**Table of minimum direct gaps for crystals that contain scandium**

For 11 crystals that contain scandium we computed the minimum direct gaps with PBE in VASP 6.6.1, and the results are collected in the table. Before these calculations, the structures had already been relaxed with PBEsol. We list the mean atomic mass as well, but it is fixed by the formula and not computed in these runs.

| crystal | structure | minimum direct gap (eV) | mean atomic mass (u) |
|---|---|---|---|
| Y2Sc5GaN8 | P4/mmm | 0.15 | 36.52 |
| YSc2GaN4 | I4/mmm | 0.50 | 38.07 |
| Sc2ReO5 | P4/n | 0.70 | 44.51 |
| Sc2Pb2Te5 | Cm | 0.97 | 126.92 |
| Sc2InBN4 | Cm | 0.99 | 33.95 |
| Y3ScGa4In4N12 | P3m1 | 1.41 | 50.75 |
| Sr2ScNbO6 | Pmm2 | 1.57 | 40.91 |
| ScAlInN3 | P3m1 | 2.27 | 38.13 |
| Mg2ScNbO6 | Pmm2 | 2.80 | 28.25 |
| LaScIn2O6 | R32 | 3.03 | 50.95 |
| YScO3 | R32 | 4.49 | 36.37 |

For this set of crystals there is no obvious connection between the mean atomic mass and the minimum direct gap.